The band gaps shown here were obtained from SCAN calculations in VASP for 13 crystals with the fluorite structure. All crystals had first been relaxed with PBEsol, and these structures were then used for the calculations. The mean atomic mass followed from the formula and was therefore not one of the calculated results.

```
crystal  band gap (eV)  mean atomic mass (u)
SnO2             0.600                  50.2
SrF2             7.564                  41.9
TiO2             1.582                  26.6
SrI2             3.463                 113.8
NiMo2            0.000                  83.5
NiSi2            0.000                  38.3
ZrO2             3.919                  41.1
SbO2             0.000                  51.3
SrCl2            5.952                  52.8
CoSi2            0.000                  38.4
VO2              0.000                  27.6
MoO2             1.361                  42.6
SrBr2            4.906                  82.5
```

Across the table, the mean atomic mass did not follow the band gap in any clear way. Going down the group in the series SrF2 7.564 eV, SrCl2 5.952 eV, SrBr2 4.906 eV, SrI2 3.463 eV, the band gap fell each time. For the 4 crystals that contain strontium, the mean band gap came to 5.471 eV, compared with 0.829 eV for all the others.